Formation energy and band gap on the k-point mesh of crystals that contain lithium

PBE+U calculations performed in VASP 6.6.1 provide the formation energy and band gap on the k-point mesh of the 13 crystals that contain lithium collected here. Gaps under 0.1 eV are given as zero.

```
crystal,structure,formation energy (eV/atom),gap on the k-point mesh (eV)
Li4VO4F,Cc,-2.630,4.05
Li2CrO2F,C2/m,-2.671,3.45
Li3Co3OF7,Cm,-2.531,2.77
LiV2GaO7,C2,-2.346,2.76
Li6Mn2CoO6,C2/c,-1.905,2.11
Na4Li2Mn3O6,C2/c,-1.809,1.15
Li3YV4O12,P1,-2.605,0.96
LiNiCu2F7,C2/c,-2.118,0.75
LiMnSi2O6,C2/c,-2.815,0.74
Li4Mn3GaO8,C2,-2.164,0.42
K3LiFe2F9,P4/mmm,-2.861,0.00
Li4Mn3O6,P1,-2.094,0.00
Li2Gd2Si3,Cmcm,-0.597,0.00
```

No crystal in the table exceeds the formation energy of Li2Gd2Si3 (-0.597 eV/atom), and none falls below that of K3LiFe2F9 (-2.861 eV/atom). No clear relation between band gap on the k-point mesh and formation energy is apparent in this table.